Here you will find calculated values of the band gaps for 13 crystals of space group Pm-3m. The calculations were done with HSE06@PBE in GPAW 26.7.0. The geometries were not relaxed with the method used for the values here, but with PBE. Please keep in mind that the mean atomic mass follows from the formula alone and did not come out of the calculations.

```
crystal   band gap (eV)  mean atomic mass (u)
Li8S3O             4.06                  14.0
Li4ClF3            9.05                  15.0
Li4Cl3F            7.33                  19.1
RbNa3F4            6.75                  28.8
Na3BrO             3.36                  33.0
Mg3ZnS4            1.03                  33.3
Mg3CdS4            1.40                  39.2
Ca3AsN             1.78                  41.8
Na3SI              3.42                  45.6
Na4Br3Cl           5.40                  45.9
Ba3CaF8            7.99                  50.3
Ba3CaBr8           4.93                  90.9
Ag3SI              1.56                  96.5
```

Knowing the mean atomic mass of a crystal in this set does not tell you much about its band gap.